The values in the table were not taken from experiment but calculated with SevenNet-0 in SevenNet: they gave the lattice parameter a, elastic constant C44, Young's modulus and bulk modulus of 10 crystals with the cubic perovskite structure.

| crystal | a (Å) | C44 (GPa) | Young's modulus (GPa) | bulk modulus (GPa) |
|---|---|---|---|---|
| YAlO3 | 3.72 | 110.1 | 282 | 197 |
| KMgF3 | 4.05 | 44.1 | 107 | 69 |
| CsSrH3 | 4.91 | 10.3 | 34 | 21 |
| CsCdBr3 | 5.62 | 8.7 | 28 | 26 |
| BaRuO3 | 4.07 | 69.4 | 142 | 139 |
| MgTaO3 | 4.00 | 7.8 | 93 | 198 |
| LaFeS3 | 4.52 | 18.1 | 56 | 84 |
| ScInO3 | 4.08 | 5.3 | 67 | 124 |
| KPdF3 | 4.31 | 12.5 | 47 | 63 |
| BaInH3 | 4.31 | 2.8 | 13 | 32 |

As a rule, though not without exceptions, the crystals with the higher Young's modulus were those with the smaller lattice parameter a. Comparing CsSrH3 with BaInH3 gave a counterexample. The Young's modulus of CsSrH3, 34 GPa, was higher than that of BaInH3, 13 GPa, whereas its lattice parameter a, 4.91 Å, was larger than the 4.31 Å found for BaInH3. Another departure appeared when BaRuO3 was compared with MgTaO3. Although BaRuO3 had a higher Young's modulus (142 GPa versus 93 GPa), the lattice parameter a we obtained for it, 4.07 Å, was larger than that of MgTaO3, which was 4.00 Å. Of all entries, YAlO3 had the highest Young's modulus (282 GPa) and BaInH3 the lowest Young's modulus (13 GPa).